Crystals that contain platinum: calculated Fermi velocity and density of states near the Fermi level

The following table summarises Fermi velocity and density of states near the Fermi level for 16 crystals that contain platinum. The values were computed in FLEUR at the LDA level. Structures relaxed previously with PBEsol were used for these calculations. Unlike the other values, the mean atomic mass was not calculated but taken from the formula. These results do not show that every crystal listed can be made. Some of them exist only on paper.

```
crystal      structure  mean Fermi velocity (×10⁵ m/s)  mean atomic mass (u)  DOS within 0.2 eV of the Fermi level (states/eV per atom)
LiMgPtSn         F-43m                             9.7                    86                                                        0.3
LiAgPtSn         F-43m                            10.3                   107                                                        0.3
In2Pt     antifluorite                            11.3                   142                                                        0.4
PtBi2           I4/mmm                             7.5                   204                                                        0.4
PtBi         NiAs type                             9.0                   202                                                        0.5
PtB          NiAs type                             5.5                   103                                                        0.5
GaPt3       Cu3Au type                             3.6                   164                                                        0.6
TiAlPtW           P4mm                             3.4                   113                                                        0.8
Ta2PtW          P4/mmm                             4.1                   185                                                        0.8
PtWMo2          P4/mmm                             6.1                   143                                                        0.8
FePt              R-3m                             4.3                   125                                                        0.8
TiTaPtRu          Pmmm                             4.4                   131                                                        1.0
PtRu3       Cu3Au type                             6.2                   125                                                        1.0
PtIr              R-3m                             4.9                   194                                                        1.3
CoPdPtRu          Pmmm                             3.0                   115                                                        1.6
NiPd2Pt           Pmm2                             2.3                   117                                                        1.9
```

Of the crystals listed, In2Pt has the highest Fermi velocity, at 11.3 ×10⁵ m/s, and NiPd2Pt the lowest, at 2.3 ×10⁵ m/s. A higher density of states near the Fermi level mostly goes with a lower Fermi velocity. An exception is seen for PtRu3 and GaPt3: PtRu3 has the higher density of states near the Fermi level of the two (1.0 states/eV per atom against 0.6 states/eV per atom), yet its Fermi velocity is higher (6.2 ×10⁵ m/s against 3.6 ×10⁵ m/s).